Formation energy and Fermi velocity of crystals of space group Amm2

Below are 14 crystals of space group Amm2 with their formation energy and Fermi velocity. All values were calculated with PBE using Quantum ESPRESSO.

| crystal | formation energy (eV/atom) | mean Fermi velocity (×10⁵ m/s) |
|---|---|---|
| La2CdPb | -0.444 | 1.83 |
| La2CdGe | -0.544 | 2.00 |
| La2CdSi | -0.457 | 2.05 |
| CoCuC2 | 0.754 | 2.12 |
| Ti3Nb | 0.049 | 2.66 |
| BaScSiGe | -0.475 | 2.68 |
| LaNiC2 | -0.306 | 2.89 |
| TiCrH | -0.055 | 3.26 |
| CoAuC2 | 0.956 | 3.37 |
| Ca2AgSi | -0.346 | 3.73 |
| HfTiGe2 | -0.454 | 4.14 |
| TiNbB2 | -0.828 | 4.32 |
| VSi | -0.353 | 4.42 |
| Ca2ZnPt | -0.648 | 4.84 |

Ca2ZnPt has the highest Fermi velocity (4.84 ×10⁵ m/s), while La2CdPb has the lowest Fermi velocity (1.83 ×10⁵ m/s). No clear link between the formation energy and the Fermi velocity appears in these data.